Crystals that contain bromine compared by band gap, effective hole mass and effective electron mass

Using GPAW 26.7.0 with local orbitals with LDA, we calculated the band gap, effective hole mass and effective electron mass of 6 crystals that contain bromine. Here are the numbers. The crystal structures used here had been relaxed beforehand with rev-vdW-DF2. Unlike the other columns, the mean atomic mass is simply worked out from the formula.

| crystal | band gap (eV) | hole mass (mₑ) | electron mass (mₑ) | mean atomic mass (u) |
|---|---|---|---|---|
| GePbPBr (Pmn2_1) | 0.4 | 0.380 | 0.314 | 97.7 |
| In2PBr (P-6m2) | 0.5 | 0.983 | 0.606 | 85.1 |
| CaZnBr4 (P2/m) | 2.7 | 0.864 | 0.374 | 70.8 |
| Co2Br5Cl (Amm2) | 0.5 | 3.246 | 1.226 | 69.1 |
| CoBr2Cl (Cmcm) | 0.5 | 3.285 | 1.124 | 63.5 |
| BrF3 (Cmc2_1) | 1.8 | 2.042 | 1.341 | 34.2 |

Crystals with a higher mean atomic mass tend to have a smaller effective electron mass, though not in every case. For In2PBr against CaZnBr4 it works the other way: the higher mean atomic mass belongs to In2PBr (85.1 u against 70.8 u), but the effective electron mass of In2PBr is larger (0.606 mₑ against 0.374 mₑ). Of all the crystals listed, BrF3 has the largest effective electron mass at 1.341 mₑ, while GePbPBr has the smallest at 0.314 mₑ.